For 7 crystals that contain hydrogen, the table gives the Young's modulus and elastic constant C13 that PET-OMAD-S calculations in UPET yield.

```
crystal,Young's modulus (GPa),C13 (GPa)
Hf3TiH8 (I4/mmm),54.3,128
Zr3TiH8 (I4/mmm),52.5,126
SrHCl (P4/nmm),61.5,31
NaHF2 (I4/mcm),48.9,13
NaLiPdH4 (I-4m2),29.4,11
CsRbH2 (P4/mmm),20.0,6
LuH2Cl (P6/mmm),68.0,-4
```

The lowest elastic constant C13 belongs to LuH2Cl (-4 GPa), the highest elastic constant C13 to Hf3TiH8 (128 GPa). We find no clear pattern between the Young's modulus and the elastic constant C13 in these crystals.